# The density of states near the Fermi level and work function of films that contain nitrogen

This table covers 11 films that contain nitrogen. For each, the density of states near the Fermi level and work function were computed with r2SCAN+SOC. The unnamed code was used. The crystal structures were relaxed beforehand with r2SCAN. This is a different method.

```
crystal,crystal structure,film,DOS within 0.2 eV of the Fermi level (states/eV per atom),work function (eV)
Y4HfN5(110),I4/m,10.7 Å,0.259,1.8
YZrN2(11-20),R-3m,13.2 Å,0.340,2.3
ZrTiN2(110),P4/mmm,11.0 Å,0.433,2.3
ZrHfTiN3(010),Imm2,4.4 Å,0.510,2.6
Hf3CN2(001),Immm,19.3 Å,0.310,2.7
Zr3NbC2N2(11-20),R-3m,6.4 Å,0.450,3.2
TiNb2N3(010),Cmcm,7.6 Å,0.442,3.8
Hf2AlN(10-10),P6_3/mmc,13.7 Å,0.525,3.9
Ta2N(11-20),P-31m,7.9 Å,0.531,3.9
NbN(11-20),WC type,8.8 Å,0.537,4.1
NbWCN(11-20),P3m1,8.7 Å,0.466,4.4
```

The density of states near the Fermi level ranges from 0.259 states/eV per atom for Y4HfN5(110) to 0.537 states/eV per atom for NbN(11-20). Crystals with a higher density of states near the Fermi level mostly have a larger work function as well. This is a tendency, not a strict rule. Against this tendency, the work function of ZrHfTiN3(010) (2.6 eV) is smaller than that of TiNb2N3(010) (3.8 eV), although ZrHfTiN3(010) has a higher density of states near the Fermi level (0.510 states/eV per atom against 0.442 states/eV per atom).